## Computed minimum direct gaps for crystals that contain sulfur

We calculated the minimum direct gaps of 12 crystals that contain sulfur using r2SCAN+D4 as implemented in the unnamed code, and the results are collected in the following table. The crystal structures used in these calculations had previously been relaxed at the PBE+D3(BJ) level. The mean atomic mass given in the table follows from the composition alone and does not depend on the calculations.

```
crystal     structure  mean atomic mass (u)  minimum direct gap (eV)
BiSb3Te3S3        R3m                105.32                    0.466
GaTlSeS         P-6m2                 96.28                    0.464
In8Se7S            Cm                 93.96                    0.749
Sb4Te2SeS3         Pm                 91.74                    0.347
GaInSeS         P-6m2                 73.89                    1.027
Ga8Se7S            Cm                 71.42                    1.339
Ga6Se5S            Cm                 70.44                    1.410
Sb2S3            C2/m                 67.94                    1.107
Al8Se7S            Cm                 50.04                    1.583
Al6Se5S            Cm                 49.07                    1.876
CdS5           Pmn2_1                 45.45                    1.231
AsPS3          P2_1/c                 40.42                    2.276
```

The largest minimum direct gap in the table is found for AsPS3, at 2.276 eV, and the smallest for Sb4Te2SeS3, at 0.347 eV. Across the table, the mean atomic mass generally runs opposite to the minimum direct gap: where the minimum direct gap is larger, the mean atomic mass is usually lower. Not all pairs follow the trend. For BiSb3Te3S3, the minimum direct gap is larger than for Sb4Te2SeS3 (0.466 eV against 0.347 eV), while the mean atomic mass of BiSb3Te3S3 (105.32 u) is higher than that of Sb4Te2SeS3 (91.74 u). The series Al8Se7S 1.583 eV, Ga8Se7S 1.339 eV, In8Se7S 0.749 eV shows a minimum direct gap that decreases with every step down the group of the changing element.